# Computed minimum direct gap, electron affinity and ionisation energy for films that contain selenium

Each row holds one of 6 films that contain selenium, together with its minimum direct gap, electron affinity and ionisation energy. The values come from HSEsol calculations run in VASP. These calculations start from structures that had already been relaxed with HSE06.

| crystal | crystal structure | film | minimum direct gap (eV) | electron affinity (eV) | ionisation energy (eV) |
|---|---|---|---|---|---|
| Sr5TeSe4(001) | I4/m | 9.4 Å | 3.0 | 2.1 | 5.036 |
| MgSnPbSe3(11-20) | P3m1 | 4.1 Å | 2.7 | 3.0 | 5.541 |
| Mg6Se5S(010) | C2/m | 11.5 Å | 2.1 | 3.5 | 5.607 |
| Pb3TeSe2(110) | P2/m | 3.8 Å | 0.8 | 3.8 | 4.605 |
| Mg2Zn2HgSe5(100) | I-4m2 | 8.3 Å | 2.2 | 3.9 | 6.130 |
| Cd4HgTe4Se(100) | Imm2 | 9.1 Å | 1.9 | 3.9 | 5.828 |

On the whole, minimum direct gap and electron affinity move in opposite directions: where the minimum direct gap is larger, the electron affinity tends to be smaller. Against this tendency, Mg2Zn2HgSe5(100) has a larger minimum direct gap than Pb3TeSe2(110) (2.2 eV against 0.8 eV) but a larger electron affinity (3.9 eV against 3.8 eV).